For 20 crystals of the Cu3Au type the table gives Debye temperature, bulk modulus and lattice parameter a, each value calculated at the PBEsol level with GPAW.

| crystal | elastic Debye temperature (K) | bulk modulus (GPa) | a (Å) |
|---|---|---|---|
| ScAl3 | 622.6 | 91.89 | 4.07 |
| Co3Mo | 588.1 | 288.61 | 3.55 |
| ZrAl3 | 528.4 | 109.85 | 4.07 |
| NbIr3 | 461.6 | 346.43 | 3.88 |
| CoIr3 | 458.4 | 359.81 | 3.75 |
| TiPd3 | 421.5 | 209.09 | 3.87 |
| HfAl3 | 421.3 | 110.91 | 4.06 |
| YNi3 | 377.6 | 136.66 | 3.79 |
| Sc3In | 328.0 | 66.98 | 4.45 |
| GaIr3 | 313.9 | 308.73 | 3.84 |
| LaGe3 | 306.0 | 78.10 | 4.38 |
| Cd3Mo | 292.2 | 123.19 | 4.16 |
| MgAg3 | 255.1 | 97.21 | 4.08 |
| CeSn3 | 247.6 | 72.07 | 4.63 |
| LaSn3 | 229.9 | 64.26 | 4.73 |
| Pt3Pb | 213.3 | 202.63 | 4.07 |
| NaIn3 | 175.2 | 36.08 | 4.60 |
| LiIn3 | 172.6 | 42.36 | 4.46 |
| MgIn3 | 143.8 | 47.51 | 4.55 |
| CaTl3 | 141.3 | 40.12 | 4.75 |

If you sort by bulk modulus, the lattice parameters a tend to drop as you go, so a higher bulk modulus mostly goes with a smaller lattice parameter a. An exception is NbIr3: its bulk modulus is higher than that of YNi3 (346.43 GPa against 136.66 GPa), yet its lattice parameter a is larger (3.88 Å against 3.79 Å). CoIr3 comes out with the highest bulk modulus in the table, 359.81 GPa, while NaIn3 has the lowest, 36.08 GPa. If you split the table, the 3 crystals that contain iridium come to a mean bulk modulus of 338.32 GPa, and the rest to 106.91 GPa.